# Work function, net spin moment per atom and density of states near the Fermi level calculated for films that contain manganese

Using VASP 6.6.1, we computed the work function, net spin moment per atom and density of states near the Fermi level of 10 films that contain manganese at the PBEsol level. The results are listed in the table.

| crystal | crystal structure | film | work function (eV) | net moment per atom (μB) | DOS within 0.2 eV of the Fermi level (states/eV per atom) |
|---|---|---|---|---|---|
| Ti3Mn3Rh3Ge2Sn(110) | – | 13 Å, Sn at the surface | 4.4 | 0.2 | 0.560 |
| Na2MnN2(11-20) | P-3m1 | 8.9 Å | 2.1 | 0.3 | 0.241 |
| LaMnSi(100) | P4/nmm | 6.0 Å | 2.7 | 0.5 | 0.970 |
| MgMnGe(100) | – | 8 Å, Mg at the surface | 4.3 | 0.7 | 0.656 |
| Mn2CoNiP2(010) | P2_1/m | 5.1 Å | 4.7 | 1.0 | 0.725 |
| Mn2PtRuP2(100) | Pmn2_1 | 5.4 Å | 4.7 | 1.1 | 0.669 |
| MnNi3(111) | – | 8 Å, Ni at the surface | 4.9 | 1.3 | 1.211 |
| MnSb(10-10) | – | 10 Å, Sb at the surface | 4.6 | 1.6 | 0.674 |
| MnRh(110) | CsCl type | 12.7 Å | 4.6 | 2.0 | 0.973 |
| MnFe2Co(110) | P4/mmm | 5.9 Å | 4.8 | 2.2 | 1.255 |

The density of states near the Fermi level and the net spin moment per atom are positively correlated: where the density of states near the Fermi level is higher, the net spin moment per atom is usually larger too. For LaMnSi(100) and Mn2PtRuP2(100) the trend is reversed: LaMnSi(100) has the higher density of states near the Fermi level of the two (0.970 states/eV per atom against 0.669 states/eV per atom), while its net spin moment per atom is smaller (0.5 μB against 1.1 μB). A comparison of LaMnSi(100) and MnRh(110) reveals a clear difference in net spin moment per atom (0.5 μB and 2.0 μB) despite nearly equal values of the density of states near the Fermi level (0.970 states/eV per atom and 0.973 states/eV per atom). Of all entries, the net spin moment per atom is largest for MnFe2Co(110), at 2.2 μB, and smallest for Ti3Mn3Rh3Ge2Sn(110), at 0.2 μB.